Below are 7 crystals of four elements. For each, the Fermi velocity and volume per atom are given. The values come from PBE calculations in GPAW.

\begin{tabular}{lrr}
\hline
crystal & mean Fermi velocity (×10⁵ m/s) & volume per atom (Å³) \\
\hline
AlPbAsSe (P4/mmm) & 9.852 & 24.38 \\
GaAuSeS (R3m) & 6.080 & 19.36 \\
CoCuSnBi (P3m1) & 4.617 & 19.25 \\
ZnCoNiSn (P4mm) & 4.571 & 13.85 \\
AlNiCuW (P4mm) & 4.337 & 13.13 \\
NbVPC (R3m) & 3.369 & 12.65 \\
SrCoSO (Pmmm) & 3.268 & 18.45 \\
\hline
\end{tabular}

As a rule, the volume per atom is larger where the Fermi velocity is higher. The rule is not strict. Compare AlNiCuW and SrCoSO. The Fermi velocity of AlNiCuW is higher: 4.337 ×10⁵ m/s against 3.268 ×10⁵ m/s. But its volume per atom is smaller: 13.13 Å³ against 18.45 Å³.

Measured volumes are usually slightly smaller than those from PBE. Measured densities are correspondingly slightly higher.